For 11 crystals of space group C2/m, densities of states near the Fermi level were calculated with PBE, using Elk 10.4.9. The results are tabulated below. Structures were relaxed beforehand with PBEsol. Unlike the other columns, mean atomic mass is fixed by the formula.

```
crystal      DOS within 0.2 eV of the Fermi level (states/eV per atom)  mean atomic mass (u)
Ti2W3                                                            1.065                129.45
TaPt2Te2Se4                                                      0.689                126.91
Ti2FeS4                                                          0.550                 39.97
Ta2W3                                                            0.523                182.68
Ta2WMo2                                                          0.499                147.53
Nb2W3                                                            0.496                147.47
W3Mo2                                                            0.495                148.68
Na6ZnCd2                                                         0.480                 47.57
TaW4                                                             0.375                183.26
CrMoB8                                                           0.106                 23.44
Na6ZnSn2                                                         0.106                 48.97
```

No clear link between density of states near the Fermi level and mean atomic mass appears in these data.